For each of 8 point defects in crystals that contain palladium, the table gives the change in volume per atom and density of states near the Fermi level, computed with r2SCAN+rVV10 using the unnamed code.

| crystal | crystal structure | defect | change in volume (%) | DOS within 0.4 eV of the Fermi level (states/eV per atom) |
|---|---|---|---|---|
| Ti2Pd | I4/mmm | Zr-doped, cell of 27 atoms | 1.5 | 0.69 |
| NiCuPdSn | Pmmm | 25% Ag | 1.3 | 0.43 |
| TaPd3 | I4/mmm | Nb-doped, cell of 36 atoms | 0.1 | 0.37 |
| V2AuPdS4 | P-3m1 | In-doped, cell of 32 atoms | 6.7 | 0.34 |
| Au2PdSn3 | R-3c | Ag-doped, cell of 24 atoms | 1.3 | 0.33 |
| Cu4Pd | C2/m | Ni-doped, cell of 30 atoms | -1.3 | 0.33 |
| Pd2Si | P-62m | Co-doped, cell of 27 atoms | -1.3 | 0.28 |
| In7Pd3 | Im-3m | Pt-doped, cell of 40 atoms | 0.0 | 0.21 |

No crystal in the table has a density of states near the Fermi level above that of Zr-doped Ti2Pd, which comes to 0.69 states/eV per atom, and none falls below that of Pt-doped In7Pd3, at 0.21 states/eV per atom. On the whole, crystals with a higher density of states near the Fermi level also have a larger change in volume per atom, though the rule is not strict. The comparison of NiCuPdSn with 25% Ag with In-doped V2AuPdS4 goes against the trend. With 0.43 states/eV per atom to 0.34 states/eV per atom, NiCuPdSn with 25% Ag has the higher density of states near the Fermi level, but with 1.3 % to 6.7 %, its change in volume per atom is the smaller of the two.